Comparing minimum direct gap and ionisation energy across films that contain selenium

Each row of the table is one of 7 films that contain selenium. The columns hold minimum direct gap and ionisation energy, and these were computed in SIESTA with PW91.

```
crystal             crystal structure                     film  minimum direct gap (eV)  ionisation energy (eV)
Cd2SeS(11-20)                    R-3m                    4.0 Å                     1.18                     5.3
CdHgTeSe(11-20)                   R3m                    9.1 Å                     1.13                     5.3
Mg2Zn2TeSe3(11-20)                  –   8 Å, Te at the surface                     2.20                     5.7
MgZnSe2(11-20)                      –   8 Å, Se at the surface                     2.32                     6.0
Lu2Sc2SeO5(001)                     –  12 Å, Se at the surface                     0.44                     4.8
MgSe(11-20)                  wurtzite                    4.2 Å                     3.37                     6.4
Mg2TeSe(11-20)                      –   9 Å, Se at the surface                     2.71                     6.0
```

On the whole, a larger minimum direct gap goes with a higher ionisation energy in this table. A few crystals may not follow this. For the ionisation energy, the two ends of the range are MgSe(11-20) and Lu2Sc2SeO5(001). MgSe(11-20) sits at the top with 6.4 eV, and Lu2Sc2SeO5(001) sits at the bottom with 4.8 eV. For the ionisation energy, a mean of 6.0 eV holds for the 4 crystals that contain magnesium, and a mean of 5.1 eV for the others.